## Crystals that contain titanium: density of states near the Fermi level and Fermi velocity

Using VASP with revTPSS, we computed the density of states near the Fermi level and Fermi velocity of 11 crystals that contain titanium. The table summarizes the results. All crystal structures used here come from an earlier relaxation with PBE.

```
crystal,structure,DOS within 0.2 eV of the Fermi level (states/eV per atom),mean Fermi velocity (×10⁵ m/s)
TiNbAlRu,F-43m,1.300,2.478
TiAlCo,P3m1,1.074,1.435
TiMo2,Fmmm,1.046,4.505
TiAlIr,P3m1,1.033,2.577
TiVSnC,P3m1,0.852,1.854
TiNbRu2,P4/mmm,0.771,3.370
TiAlMo,P3m1,0.747,3.152
TiMoN2,P4/mmm,0.580,5.272
TiH,P4_2/mmc,0.560,2.583
ZrTiN2,P4/mmm,0.421,7.173
TiWN,P3m1,0.411,5.342
```

The highest density of states near the Fermi level in the table belongs to TiNbAlRu (1.300 states/eV per atom), the lowest to TiWN (0.411 states/eV per atom). Across the table, Fermi velocity and density of states near the Fermi level mostly move in opposite directions, a higher Fermi velocity usually meaning a lower density of states near the Fermi level.

Compare TiMo2 and TiH: TiMo2 has the higher Fermi velocity, 4.505 ×10⁵ m/s against 2.583 ×10⁵ m/s, yet its density of states near the Fermi level of 1.046 states/eV per atom is higher than the 0.560 states/eV per atom found for TiH. For TiAlIr and TiH, the Fermi velocity barely differs (2.577 ×10⁵ m/s, 2.583 ×10⁵ m/s), while the density of states near the Fermi level does (1.033 states/eV per atom, 0.560 states/eV per atom).